## Table: mean nearest-neighbour distance, lattice parameter c and density of crystals with the hcp structure

Below are 8 crystals with the hcp structure. Their mean nearest-neighbour distance, lattice parameter c and density come from calculations with revTPSS, run in VASP.

```
crystal,mean nearest-neighbour distance (Å),c (Å),density (g/cm³)
Zr,3.17,5.1355,6.625
Mg,3.15,5.1114,1.784
Ta,2.88,5.0703,16.511
Hf,3.10,5.0002,13.676
V,2.59,4.6256,6.292
Re,2.73,4.4415,21.293
Ru,2.65,4.2763,12.447
Co,2.44,3.9787,9.411
```

The largest mean nearest-neighbour distance in this set belongs to Zr, and the smallest mean nearest-neighbour distance belongs to Co. Their values are 3.17 Å and 2.44 Å. The lattice parameter c and the mean nearest-neighbour distance tend to move together. A crystal with a larger lattice parameter c usually has a larger mean nearest-neighbour distance as well. The tendency does not hold everywhere. Take Ta and Hf. The lattice parameter c of Ta is 5.0703 Å and that of Hf is 5.0002 Å, so Ta has the larger lattice parameter c. Even so, the mean nearest-neighbour distance of Ta is smaller than that of Hf, 2.88 Å compared with 3.10 Å.